We run UPET with PET-OMat-S on 16 crystals of four elements and report their calculated elastic constant C11 and elastic constant C12 in the table.

| crystal | C11 (GPa) | C12 (GPa) |
|---|---|---|
| TiCuSn2O6 (R3) | 182.01 | 93.99 |
| Cd5HgTeSe5 (P3m1) | 61.48 | 33.82 |
| ZrHfAs3Se (P4mm) | 170.06 | 98.05 |
| ZrCoRuSi2 (I-4m2) | 280.10 | 130.99 |
| Ba2Zr2Hf3O12 (R-3) | 261.43 | 108.05 |
| Mn4AlCuSe8 (F-43m) | 81.34 | 57.61 |
| Hf3W3CN5 (P3m1) | 423.52 | 217.45 |
| CrMoCN (P-6m2) | 552.74 | 186.24 |
| V3Ga2Ni3N2 (P-4m2) | 325.49 | 130.53 |
| V2CoRuO6 (R3) | 159.68 | 147.97 |
| InBSbN (R3m) | 158.02 | 52.37 |
| Hf3Ti3Al6C10 (P-3m1) | 403.75 | 125.48 |
| HfTaAl3C4 (P-6m2) | 397.47 | 131.43 |
| Al3NiRhRu (P4mm) | 291.96 | 126.11 |
| Zr2Ta3CrN6 (P3m1) | 390.12 | 129.90 |
| TaAlRhRu (P4mm) | 285.02 | 148.84 |

The table places Hf3W3CN5 at the top in elastic constant C12, with 217.45 GPa, and Cd5HgTeSe5 at the bottom, with 33.82 GPa. Where the elastic constant C11 is higher, the elastic constant C12 is usually higher too. Hf3Ti3Al6C10 and V2CoRuO6 run against this tendency: Hf3Ti3Al6C10 has the higher elastic constant C11 of the two (403.75 GPa against 159.68 GPa), yet its elastic constant C12, 125.48 GPa, is lower than that of V2CoRuO6, 147.97 GPa. The tendency also fails for Zr2Ta3CrN6 and TaAlRhRu. Here Zr2Ta3CrN6 reaches 390.12 GPa in elastic constant C11 against 285.02 GPa for TaAlRhRu, so its elastic constant C11 is higher, yet its elastic constant C12 is lower, with 129.90 GPa against 148.84 GPa. Despite a similar elastic constant C11, 159.68 GPa for V2CoRuO6 and 158.02 GPa for InBSbN, the two differ clearly in the elastic constant C12: 147.97 GPa against 52.37 GPa. The mean elastic constant C12 reaches 63.16 GPa among the 3 crystals that contain selenium and 133.03 GPa among the rest.